Point defects in crystals that contain silicon: distance to the site's neighbours, maximum gap near the Fermi level and change in volume per atom

Calculations with r2SCAN in VASP 6.6.1 were carried out for 10 point defects in crystals that contain silicon, and the resulting distance to the site's neighbours, maximum gap near the Fermi level and change in volume per atom are tabulated below.

```
crystal   crystal structure                      defect  mean distance to neighbours (Å)  max. gap near the Fermi level (eV)  change in volume (%)
Si3GeO8                  C2   B-doped, cell of 24 atoms                            1.453                                 5.0                 −5.82
SiGeO4                 Cmmm   F-doped, cell of 24 atoms                            2.004                                 2.9                  3.86
Si5GeN8                  Cc   C-doped, cell of 28 atoms                            1.815                                 2.8                  1.37
SiC                  P6_3mc                     2.78% N                            1.911                                 2.5                 −0.27
Hf3Si3N8                 C2  Ge-doped, cell of 28 atoms                            1.941                                 2.2                  1.27
SiGe5N8                  Pm                      20% In                            2.056                                 1.7                  6.70
SiB3                   Imma   C-doped, cell of 32 atoms                            1.776                                 1.6                 −0.94
SiS2                  I-42d  Li-doped, cell of 24 atoms                            2.529                                 1.4                  0.47
ZrSiC2                 P3m1  Ga-doped, cell of 32 atoms                            2.109                                 1.2                  1.45
Si4SnC5                 R3m   P-doped, cell of 40 atoms                            2.192                                 0.3                  2.90
```

The maximum gap near the Fermi level ranges from 0.3 eV for P-doped Si4SnC5 to 5.0 eV for B-doped Si3GeO8. A tendency is seen for the maximum gap near the Fermi level to be smaller in crystals whose distance to the site's neighbours is larger. An exception is F-doped SiGeO4: its distance to the site's neighbours is larger than that of C-doped SiB3 (2.004 Å against 1.776 Å), yet its maximum gap near the Fermi level is larger (2.9 eV against 1.6 eV). A mean maximum gap near the Fermi level of 3.1 eV is found for the 4 crystals that contain germanium, compared with 1.5 eV for the rest.